Elastic constant C33 and Young's modulus of crystals that contain titanium

Listed here are 11 crystals that contain titanium and their elastic constant C33 and Young's modulus, each value calculated by UPET with PET-MAD-S 1.6.

| crystal | C33 (GPa) | Young's modulus (GPa) |
|---|---|---|
| ScTiN2 (R-3m) | 446 | 410.19 |
| TiMoCN (R3m) | 441 | 334.89 |
| Ti4TaC2N3 (R3m) | 432 | 396.72 |
| Ti2MoCN2 (P3m1) | 412 | 328.17 |
| TiTa2NbC4 (R3m) | 392 | 386.07 |
| TiW2Si5Ge (I4mm) | 373 | 331.91 |
| TiTaSi2 (R-3m) | 167 | 144.70 |
| TiAl2Cu (P4/mmm) | 163 | 173.29 |
| Ti3AlSi2 (P6_3/mmc) | 160 | 103.92 |
| TiZnCu2S4 (I-42m) | 98 | 58.18 |
| TiCu2HgTe4 (I-42m) | 65 | 35.09 |

The elastic constant C33 of ScTiN2, 446 GPa, is the highest in the table. That of TiCu2HgTe4, 65 GPa, is the lowest. On the whole, Young's modulus follows elastic constant C33: the higher the elastic constant C33, the higher the Young's modulus, with exceptions. One exception: the elastic constant C33 of TiMoCN is higher than that of Ti4TaC2N3, 441 GPa against 432 GPa, yet its Young's modulus, 334.89 GPa, is lower than 396.72 GPa. The 3 crystals that contain copper have a mean elastic constant C33 of 109 GPa, the rest 353 GPa.